The table lists 6 point defects in crystals that contain silicon with their maximum shift of a host atom, maximum gap near the Fermi level and maximum atomic spin moment, all calculated with PBE in VASP 6.6.1.

```
crystal    crystal structure                                      defect  max. shift of a host atom (Å)  max. gap near the Fermi level (eV)  max. spin moment of an atom (μB)
Al2SiO5                  P-1  Al vacancy (site 3 of 4), cell of 31 atoms                            0.2                                4.85                              0.42
Si2GeN4                   Pm            N interstitial, cell of 29 atoms                            0.6                                2.20                              0.30
Si4SnC5                I-4m2   C vacancy (site 1 of 3), cell of 49 atoms                            0.1                                1.06                              0.12
Si3Ge3N8                  R3  N vacancy (next to 3 Ge), cell of 27 atoms                            0.1                                1.51                              0.11
ScTaSi2O8              I-4m2                Ta vacancy, cell of 47 atoms                            0.3                                3.17                              0.35
TiSiO4                 F-43m                Si vacancy, cell of 23 atoms                            0.0                                3.56                              0.69
```

The largest maximum gap near the Fermi level in the set belongs to the Al vacancy in Al2SiO5 at 4.85 eV, the smallest to the C vacancy in Si4SnC5 at 1.06 eV. Sorting by maximum atomic spin moment roughly sorts by maximum gap near the Fermi level as well, in the same direction.

Compare the C vacancy in Si4SnC5 and the N vacancy in Si3Ge3N8: the maximum atomic spin moment is 0.12 μB for the C vacancy in Si4SnC5 and 0.11 μB for the N vacancy in Si3Ge3N8, while the maximum gap near the Fermi level is 1.06 eV and 1.51 eV. So here the larger maximum atomic spin moment goes with the smaller maximum gap near the Fermi level. Split by whether they contain oxygen, the crystals give mean maximum gaps near the Fermi level of 3.86 eV (the 3 that do) and 1.59 eV (the rest).